Using UPET with PET-MAD-S 1.6+D3(BJ), we calculated the layer spacing and interlayer binding energy of 10 sheets that contain sulfur. The results are tabulated here.

```
crystal                          form  layer spacing (Å)  binding energy of the two layers (J/m²)
WS2                parallel, S over W              6.144                                   0.4792
HfSeS             parallel, S over Hf              6.114                                   0.3252
Bi2S3          turned 180°, S over Bi              9.318                                   0.3222
ZrS2              parallel, S over Zr              5.942                                   0.3148
GaInS2   turned 180°, S over a hollow              7.897                                   0.2920
SnSeS         turned 180°, Se over Se              6.058                                   0.2848
ZrSeS             parallel, S over Se              6.545                                   0.2331
PtS2            turned 180°, S over S              6.063                                   0.2243
HfS2               parallel, S over S              6.387                                   0.2224
BiSbS3             parallel, S over S             10.104                                   0.1693
```

Across the set, interlayer binding energy spans 0.1693 J/m² (BiSbS3) to 0.4792 J/m² (WS2). In this set, layer spacing and interlayer binding energy appear unrelated. For WS2 and HfSeS, the layer spacings almost coincide at 6.144 Å and 6.114 Å, while the interlayer binding energies are 0.4792 J/m² and 0.3252 J/m².